We look at 14 crystals of two elements. The table gives their longitudinal speed of sound, transverse speed of sound and elastic constant C13. The values were calculated in the chgnet package with CHGNet 0.3.0.

```json
[
  {"crystal": "CdPd (WC type)", "longitudinal speed of sound (km/s)": 3.531, "transverse speed of sound (km/s)": 1.23, "C13 (GPa)": 97.64},
  {"crystal": "CaZn5 (P6/mmm)", "longitudinal speed of sound (km/s)": 3.852, "transverse speed of sound (km/s)": 1.74, "C13 (GPa)": 52.52},
  {"crystal": "AlP (wurtzite)", "longitudinal speed of sound (km/s)": 6.351, "transverse speed of sound (km/s)": 1.90, "C13 (GPa)": 70.03},
  {"crystal": "WO3 (P4/nmm)", "longitudinal speed of sound (km/s)": 6.386, "transverse speed of sound (km/s)": 3.47, "C13 (GPa)": 79.34},
  {"crystal": "GaN (wurtzite)", "longitudinal speed of sound (km/s)": 7.298, "transverse speed of sound (km/s)": 3.28, "C13 (GPa)": 176.98},
  {"crystal": "NbGe2 (P6_222)", "longitudinal speed of sound (km/s)": 5.062, "transverse speed of sound (km/s)": 2.08, "C13 (GPa)": 127.15},
  {"crystal": "NbB2 (P6/mmm)", "longitudinal speed of sound (km/s)": 7.273, "transverse speed of sound (km/s)": 2.74, "C13 (GPa)": 265.28},
  {"crystal": "GeO2 (rutile)", "longitudinal speed of sound (km/s)": 7.300, "transverse speed of sound (km/s)": 4.08, "C13 (GPa)": 120.37},
  {"crystal": "In2O3 (R-3c)", "longitudinal speed of sound (km/s)": 4.976, "transverse speed of sound (km/s)": 2.43, "C13 (GPa)": 82.69},
  {"crystal": "NbSi2 (P6_222)", "longitudinal speed of sound (km/s)": 6.260, "transverse speed of sound (km/s)": 2.19, "C13 (GPa)": 139.08},
  {"crystal": "WN (wurtzite)", "longitudinal speed of sound (km/s)": 4.761, "transverse speed of sound (km/s)": 1.66, "C13 (GPa)": 214.76},
  {"crystal": "SiO2 (P3_121)", "longitudinal speed of sound (km/s)": 6.297, "transverse speed of sound (km/s)": 3.96, "C13 (GPa)": 29.61},
  {"crystal": "PtRu2 (CdI2 type)", "longitudinal speed of sound (km/s)": 4.818, "transverse speed of sound (km/s)": 2.11, "C13 (GPa)": 194.73},
  {"crystal": "TiO2 (rutile)", "longitudinal speed of sound (km/s)": 8.777, "transverse speed of sound (km/s)": 4.69, "C13 (GPa)": 149.64}
]
```

As a rule, the transverse speed of sound is higher in the crystals whose longitudinal speed of sound is higher. The rule is not strict. Compare AlP and In2O3. The longitudinal speed of sound is higher for AlP, 6.351 km/s against 4.976 km/s. Still, the transverse speed of sound of AlP is lower, 1.90 km/s against 2.43 km/s. NbB2 and SiO2 give a second exception. NbB2 has the higher longitudinal speed of sound, 7.273 km/s against 6.297 km/s. Yet its transverse speed of sound is lower, at 2.74 km/s against 3.96 km/s for SiO2.